Table of formation energy and band gap for crystals of space group R3c

This page collects the calculated formation energy and band gap of 12 crystals of space group R3c, obtained with PBEsol in Quantum ESPRESSO.

| crystal | formation energy (eV/atom) | band gap (eV) |
|---|---|---|
| RuSbO3 | -0.94 | 0.00 |
| K3SbS3 | -0.98 | 2.56 |
| MnSnO3 | -1.56 | 0.00 |
| NaTaS3 | -0.96 | 0.79 |
| AlInO3 | -2.34 | 2.43 |
| LiOsO3 | -1.43 | 0.00 |
| AlBiS3 | -0.69 | 1.30 |
| TiInO3 | -2.25 | 0.00 |
| LiTaS3 | -1.01 | 0.54 |
| TiZnO3 | -2.45 | 2.89 |
| LiTaSe3 | -0.77 | 0.55 |
| VFeO3 | -1.89 | 0.00 |

No clear trend connects formation energy with band gap in this table. Averaged over the 7 crystals that contain oxygen, the formation energy is -1.84 eV/atom. For the others it is -0.88 eV/atom. The highest formation energy belongs to AlBiS3 at -0.69 eV/atom, the lowest formation energy to TiZnO3 at -2.45 eV/atom.